**Table of formation energy and band gap for crystals of space group R-3m that contain copper**

Calculations with LDA in CP2K 2026.2 gave the formation energy and band gap shown here for 11 crystals of space group R-3m that contain copper.

| crystal | formation energy (eV/atom) | band gap (eV) |
|---|---|---|
| NiCu | 0.0181 | 0.0 |
| CuBiSe2 | −0.1478 | 0.0 |
| ZnCu | −0.0798 | 0.0 |
| CuBiS2 | −0.2554 | 0.0 |
| CuBiTe2 | −0.0302 | 0.0 |
| AlCu | −0.1386 | 0.0 |
| GaInCu2O4 | −1.3607 | 0.4 |
| CuBiF4 | −1.8248 | 0.6 |
| CuSbF4 | −1.7566 | 0.6 |
| CuAsF4 | −1.6079 | 0.6 |
| AlInCu2O4 | −1.7047 | 0.6 |

A higher formation energy mostly goes with a smaller band gap in this set. Replacing one element by the next member of its group lowers the formation energy at every step: CuAsF4 −1.6079 eV/atom, CuSbF4 −1.7566 eV/atom, CuBiF4 −1.8248 eV/atom.